For 8 crystals of space group Pm, the table gives the longitudinal speed of sound and Young's modulus calculated with SevenNet-l3i5 in SevenNet.

\begin{tabular}{lrr}
\hline
crystal & longitudinal speed of sound (km/s) & Young's modulus (GPa) \\
\hline
PdPtSi & 4.24 & 77 \\
Pd2PtIrSi4 & 4.66 & 105 \\
ZrHf2SnO8 & 5.24 & 156 \\
Co2Ni2SiGe3 & 5.30 & 112 \\
SrCaHf2O4F4 & 5.35 & 135 \\
TiIrRu2Si4 & 5.55 & 140 \\
W2Si3Ge & 5.82 & 251 \\
Ga3AlN4 & 7.63 & 250 \\
\hline
\end{tabular}

Where the Young's modulus is higher, the longitudinal speed of sound tends to be higher too. Against the tendency, ZrHf2SnO8 has a higher Young's modulus than SrCaHf2O4F4 (156 GPa against 135 GPa) and still a longitudinal speed of sound that is lower, 5.24 km/s against 5.35 km/s.